## Calculated maximum zone-centre phonon frequency without LO shift, minimum optical phonon frequency and mean nearest-neighbour distance of crystals that contain lead

Below are 20 crystals that contain lead. The maximum zone-centre phonon frequency without LO shift, minimum optical phonon frequency and mean nearest-neighbour distance shown for them are MACE-MPA-0 results from MACE 0.3.16.

```
crystal              max. phonon at Γ, no LO shift (cm⁻¹)  min. optical phonon at Γ (cm⁻¹)  mean nearest-neighbour distance (Å)
GaPb2 (I4/mmm)                                        100                             27.9                               3.2163
SrFePbBi (I4/mmm)                                     173                            -48.2                               3.0364
SnPbTeS (R3m)                                         158                             47.2                               3.0049
AlAg6Pb (Pmm2)                                        184                             38.2                               2.8933
Ag2PbTe3 (Cc)                                         135                             17.6                               2.7990
SiGePb (P3m1)                                         359                             18.7                               2.5382
Co2Pt2GePb (P-6m2)                                    187                            -41.2                               2.5117
BeAg2PbSe4 (I-4)                                      466                             39.8                               2.4032
NiPb3P4 (I-42m)                                       302                             41.5                               2.3935
ZrHfPb2O6 (Fm-3m)                                     800                           -167.5                               2.2548
BaNb2PbO6 (Fm-3m)                                     588                             21.3                               2.2415
Hf2SnPb3O9 (P4/mmm)                                   731                           -107.3                               2.2376
TaSnPb2O6 (Fm-3m)                                     534                           -152.0                               2.2063
VPbO2 (R-3m)                                          404                            -29.9                               2.1694
HfTiSnPbO6 (F-43m)                                    791                           -168.0                               2.1635
ZrRuPb2O6 (R3m)                                       738                            -96.1                               2.1418
Pd2PbO3 (Cmmm)                                        599                           -224.9                               2.1408
AlPb2SbO6 (P4/mmm)                                    706                            -26.2                               2.1237
CaGe2PbO6 (Fm-3m)                                     721                           -160.1                               2.0909
ZrSiGePbO8 (P2)                                       692                             93.4                               1.9044
```

Now compare the mean nearest-neighbour distance with the maximum zone-centre phonon frequency without LO shift. Crystals whose mean nearest-neighbour distance is larger mostly have a lower maximum zone-centre phonon frequency without LO shift. This is a tendency, not a strict rule. Compare ZrHfPb2O6 with Pd2PbO3. The mean nearest-neighbour distance is 2.2548 Å for ZrHfPb2O6 and 2.1408 Å for Pd2PbO3. The maximum zone-centre phonon frequency without LO shift is 800 cm⁻¹ for ZrHfPb2O6 and 599 cm⁻¹ for Pd2PbO3. So here the trend breaks, since the maximum zone-centre phonon frequency without LO shift of ZrHfPb2O6 is higher.

The table lists the phonon frequencies. Any negative value in it is really an imaginary frequency. Where one shows up, the structure is not stable in this form.